### Films with (001) faces that contain oxygen: band gap, electron affinity and surface energy

The table below lists the band gap, electron affinity and surface energy of 15 films with (001) faces that contain oxygen, calculated with PBE in the unnamed plane-wave code.

\begin{tabular}{lrrrrr}
\hline
crystal & crystal structure & film & band gap (eV) & electron affinity (eV) & surface energy (J/m²) \\
\hline
WPbO4(001) & I4\_1/a & 6.1 Å & 3.67 & 3.7 & 0.21 \\
HfGeO4(001) & I4\_1/a & 10.6 Å & 3.54 & 4.0 & 0.89 \\
PbSeO3(001) & P2\_1/m & 19.2 Å & 3.08 & 2.7 & 0.11 \\
Al2O3(001) & C2/m & 11.0 Å & 2.76 & 3.8 & 1.41 \\
SrMgO2(001) & Pnma & 17.1 Å & 2.71 & 2.8 & 0.98 \\
Zr3HfO8(001) & Immm & 10.4 Å & 2.64 & 4.2 & 1.01 \\
SiGeN2O(001) & P2\_1 & 9.7 Å & 2.52 & 3.9 & 1.44 \\
HfTiO4(001) & P2/c & 7.7 Å & 2.38 & 3.7 & 1.03 \\
YTaO4(001) & P2\_1 & 5.4 Å & 2.36 & 1.2 & 1.66 \\
TiO2(001) & I4\_1/amd & 4.9 Å & 1.83 & 4.3 & 1.04 \\
In2MoO6(001) & P4\_2/mnm & 9.6 Å & 1.42 & 3.4 & 1.03 \\
Mg3Zn2O5(001) & Immm & 15.1 Å & 1.24 & 4.5 & 1.47 \\
GeSnO4(001) & P2\_1/c & 7.7 Å & 1.23 & 6.0 & 1.23 \\
Mg2ZnO3(001) & Immm & 4.5 Å & 0.40 & 3.5 & 2.16 \\
FeSiO3(001) & C2/c & 9.9 Å & 0.23 & 4.7 & 1.26 \\
\hline
\end{tabular}

Of the crystals in the table, WPbO4(001) has the largest band gap (3.67 eV) and FeSiO3(001) the smallest band gap (0.23 eV). There is a general tendency for the band gap to fall as the surface energy rises: a higher surface energy mostly goes with a smaller band gap. Compare Al2O3(001) with In2MoO6(001): Al2O3(001) has the higher surface energy (1.41 J/m² against 1.03 J/m²) but the larger band gap (2.76 eV against 1.42 eV). A further exception is YTaO4(001) compared with GeSnO4(001): YTaO4(001) has the higher surface energy (1.66 J/m² against 1.23 J/m²), yet its band gap is larger (2.36 eV against 1.23 eV).